This table holds calculated values of the lattice parameter c, lattice parameter b and density for 9 crystals of space group Pmmm that contain sulfur. All calculations used PET-MAD-S 1.6 and were run in UPET 0.3.1.

<table>
<tr><th>crystal</th><th>c (Å)</th><th>b (Å)</th><th>density (g/cm³)</th></tr>
<tr><td>Pb4Se3S</td><td>8.6862</td><td>6.14</td><td>7.89</td></tr>
<tr><td>Hg2Sn2Te3S</td><td>8.5618</td><td>6.28</td><td>7.69</td></tr>
<tr><td>Cd2Sn2Te3S</td><td>8.5628</td><td>6.20</td><td>6.45</td></tr>
<tr><td>In4SeSO4</td><td>11.7557</td><td>4.10</td><td>6.08</td></tr>
<tr><td>Sn4Se3S</td><td>8.4634</td><td>5.98</td><td>5.77</td></tr>
<tr><td>CdZnS2</td><td>11.1971</td><td>5.30</td><td>5.52</td></tr>
<tr><td>Ge4Se3S</td><td>7.9046</td><td>5.59</td><td>5.33</td></tr>
<tr><td>Ge4SeS3</td><td>7.7544</td><td>5.48</td><td>4.70</td></tr>
<tr><td>Ge3SnS4</td><td>7.8416</td><td>5.53</td><td>4.56</td></tr>
</table>

In most cases, the crystal with the larger lattice parameter c also has the higher density. Compare CdZnS2 and Hg2Sn2Te3S: CdZnS2 has a larger lattice parameter c, 11.1971 Å against 8.5618 Å, and still its density of 5.52 g/cm³ is lower than the 7.69 g/cm³ of Hg2Sn2Te3S.

In4SeSO4 and Pb4Se3S are another exception. In4SeSO4 has the larger lattice parameter c (11.7557 Å against 8.6862 Å), yet its density is lower than that of Pb4Se3S (6.08 g/cm³ against 7.89 g/cm³). The lattice parameter c barely separates Hg2Sn2Te3S and Sn4Se3S, at 8.5618 Å and 8.4634 Å. The density does: 7.69 g/cm³ against 5.77 g/cm³.